## Computed density of states near the Fermi level, outward shift of the neighbours and maximum shift of a host atom for zirconium vacancies

We report the calculated density of states near the Fermi level, outward shift of the neighbours and maximum shift of a host atom of 15 zirconium vacancies. All values come from r2SCAN runs in VASP.

| crystal | crystal structure | defect | DOS within 0.4 eV of the Fermi level (states/eV per atom) | mean outward shift of neighbours (Å) | max. shift of a host atom (Å) |
|---|---|---|---|---|---|
| Zr2Ir | I4/mcm | Zr vacancy, cell of 23 atoms | 0.97 | 0.0 | 0.2 |
| ZrAg | R-3m | Zr vacancy, cell of 31 atoms | 0.83 | -0.1 | 0.6 |
| Zr2CuSb3 | P-4m2 | Zr vacancy, cell of 23 atoms | 0.50 | 0.0 | 0.3 |
| Zr4Co7Si6 | Im-3m | Zr vacancy, cell of 33 atoms | 0.44 | -0.1 | 0.2 |
| ZrCuSi2 | P4/nmm | Zr vacancy, cell of 31 atoms | 0.37 | 0.0 | 0.1 |
| ZrTiN2 | Cmmm | Zr vacancy (site 1 of 2), cell of 31 atoms | 0.36 | 0.1 | 0.1 |
| ZrTiNO | R3m | Zr vacancy, cell of 27 atoms | 0.35 | 0.1 | 0.2 |
| ZrTi2N3 | I4/mmm | Zr vacancy, cell of 29 atoms | 0.33 | 0.1 | 0.1 |
| ZrN | NiAs type | Zr vacancy, cell of 35 atoms | 0.26 | 0.1 | 0.1 |
| ZrHfN2 | P-6m2 | Zr vacancy, cell of 35 atoms | 0.24 | 0.1 | 0.1 |
| ZrHfC2 | P4/mmm | Zr vacancy, cell of 31 atoms | 0.24 | 0.1 | 0.1 |
| Zr2Hf2CN3 | R-3m | Zr vacancy, cell of 31 atoms | 0.23 | 0.1 | 0.1 |
| Zr2HfCN2 | P3m1 | Zr vacancy (next to 6 N), cell of 23 atoms | 0.17 | 0.1 | 0.1 |
| ZrB2 | P6/mmm | Zr vacancy, cell of 23 atoms | 0.17 | 0.0 | 0.0 |
| ZrHf2CN2 | P-3m1 | Zr vacancy, cell of 23 atoms | 0.17 | 0.1 | 0.1 |

- The mean density of states near the Fermi level is 0.21 states/eV per atom among the 5 crystals that contain hafnium and 0.46 states/eV per atom among the others.
- A higher density of states near the Fermi level mostly goes with a larger maximum shift of a host atom.
- Compared with the Zr vacancy in Zr2CuSb3, the Zr vacancy in Zr2Ir has a higher density of states near the Fermi level, 0.97 states/eV per atom against 0.50 states/eV per atom, and nevertheless a smaller maximum shift of a host atom, 0.2 Å against 0.3 Å.
- The comparison of the Zr vacancy in ZrCuSi2 with the Zr vacancy in ZrTiNO shows the same kind of deviation, as the Zr vacancy in ZrCuSi2 has a higher density of states near the Fermi level, 0.37 states/eV per atom compared with 0.35 states/eV per atom, and nevertheless a smaller maximum shift of a host atom, 0.1 Å compared with 0.2 Å.